**Crystals of space group R3m and their minimum direct gaps**

I calculated the minimum direct gaps of 8 crystals of space group R3m with LDA, running FLEUR MaX-R8.1, and set out the values in the table below. The atomic positions and cell shapes are those obtained by an earlier relaxation with rVV10. I have included the mean atomic mass for reference. It is taken from the formula, not computed.

| crystal | mean atomic mass (u) | minimum direct gap (eV) |
|---|---|---|
| WO2 | 71.95 | 1.39 |
| MoSe2 | 84.63 | 1.37 |
| GeSnTeSe | 99.48 | 0.46 |
| WSe2 | 113.93 | 1.48 |
| BN | 12.41 | 4.51 |
| MoTe2 | 117.05 | 1.00 |
| MoS2 | 53.36 | 1.60 |
| WS2 | 82.65 | 1.73 |

There is a tendency, though not a strict one, for the minimum direct gap to decrease as the mean atomic mass increases. Consider WSe2 and MoSe2. The mean atomic mass is 113.93 u for WSe2 and 84.63 u for MoSe2, so WSe2 has the higher mean atomic mass. Its minimum direct gap, however, is larger: 1.48 eV, as against 1.37 eV. The minimum direct gap ranges from 0.46 eV for GeSnTeSe to 4.51 eV for BN.